For 9 crystals with the hcp structure, the lattice parameter a, Fermi velocity and density of states near the Fermi level were computed with AM05 using VASP 6.6.1, and the results are collected in the following table.

| crystal | a (Å) | mean Fermi velocity (×10⁵ m/s) | DOS within 0.2 eV of the Fermi level (states/eV per atom) |
|---|---|---|---|
| Co | 2.4514 | 3.48 | 0.854 |
| Ta | 2.8696 | 4.79 | 1.248 |
| Sc | 3.2853 | 2.42 | 1.931 |
| Rh | 2.6822 | 4.20 | 1.568 |
| Ag | 2.8726 | 12.89 | 0.289 |
| Ru | 2.6861 | 6.64 | 0.783 |
| Lu | 3.4558 | 3.27 | 1.608 |
| Os | 2.7213 | 8.03 | 0.584 |
| Cd | 2.9456 | 14.10 | 0.224 |

The lattice parameters a range from 2.4514 Å for Co to 3.4558 Å for Lu. Within this set, the lattice parameter a cannot be inferred from the density of states near the Fermi level in any clear way.